Exercise: ionisation energy, surface energy and mean nearest-neighbour distance of films that contain aluminium

Each row of the table is one of 12 films that contain aluminium. The columns give ionisation energy, surface energy and mean nearest-neighbour distance, calculated with PBE and the unnamed program.

| crystal | crystal structure | film | ionisation energy (eV) | surface energy (J/m²) | mean nearest-neighbour distance (Å) |
|---|---|---|---|---|---|
| AlGaO3(11-20) | R-3 | 9.9 Å | 7.0 | 1.6 | 1.864 |
| AlAgSe2(110) | I-42d | 10.7 Å | 5.8 | 0.3 | 2.442 |
| Al2Ga2Sb3As(11-20) | R3m | 10.8 Å | 4.8 | 0.5 | 2.599 |
| AlGaIn2Sb4(010) | Cm | 6.8 Å | 4.7 | 0.4 | 2.738 |
| AlInBiAs(11-20) | R3m | 15.6 Å | 4.5 | 0.4 | 2.596 |
| Sc3Al2N5(100) | C2/m | 13.9 Å | 4.5 | 1.7 | 2.039 |
| Al4SiC2(11-20) | R-3m | 3.6 Å | 4.4 | 1.1 | 2.003 |
| Al2O3(11-20) | R-3c | 4.8 Å | 6.7 | 1.8 | 1.816 |
| AlGaIn3As3N2(010) | Cm | 7.8 Å | 5.0 | 0.4 | 2.165 |
| Al4GaAs4P(11-20) | R3m | 6.0 Å | 5.4 | 0.7 | 2.432 |
| AlInSbAs(11-20) | P3m1 | 6.5 Å | 5.1 | 0.5 | 2.566 |
| ScAlO3(11-20) | R3c | 10.2 Å | 6.7 | 1.4 | 1.898 |

The highest surface energy in the table belongs to Al2O3(11-20), at 1.8 J/m². The lowest belongs to AlAgSe2(110), at 0.3 J/m². A tendency appears when we sort by the mean nearest-neighbour distance. As the mean nearest-neighbour distance becomes larger, the surface energy mostly becomes lower.

Al2Ga2Sb3As(11-20) and AlAgSe2(110) run against this tendency. Although Al2Ga2Sb3As(11-20) has the larger mean nearest-neighbour distance (2.599 Å, compared with 2.442 Å for AlAgSe2(110)), its surface energy of 0.5 J/m² is higher than the 0.3 J/m² of AlAgSe2(110). Likewise, AlInSbAs(11-20) does not follow the tendency when set beside AlGaIn3As3N2(010). Its mean nearest-neighbour distance of 2.566 Å is larger than the 2.165 Å of AlGaIn3As3N2(010). Its surface energy of 0.5 J/m² is nevertheless higher than the 0.4 J/m² of AlGaIn3As3N2(010). The mean surface energy depends on the group. It is 1.6 J/m² for the 3 crystals that contain oxygen. It is 0.7 J/m² for those that do not.